The following density and volume per atom of 6 crystals that contain zirconium were calculated with VASP 6.6.1 at the PBE level. Mean atomic masses are taken from the formulas, not from the calculations.

```
crystal  structure  density (g/cm³)  mean atomic mass (u)  volume per atom (Å³)
Zr3H          Cmcm              6.4                 68.67                 17.79
Zr5F         P-6m2              6.4                 79.19                 20.49
Zr2BiN2       P4mm              6.2                 83.89                 22.29
ZrIn2S2       Cmmm              5.7                 77.00                 22.42
Zr4AlCl      F-43m              5.2                 71.22                 22.68
Ca3Zr       P4/mmm              2.6                 52.86                 34.10
```

A larger volume per atom generally goes with a lower density across these crystals. The mean atomic mass in u over the volume per atom in Å³ gives the density up to a factor. That factor is 1.6605 for g/cm³.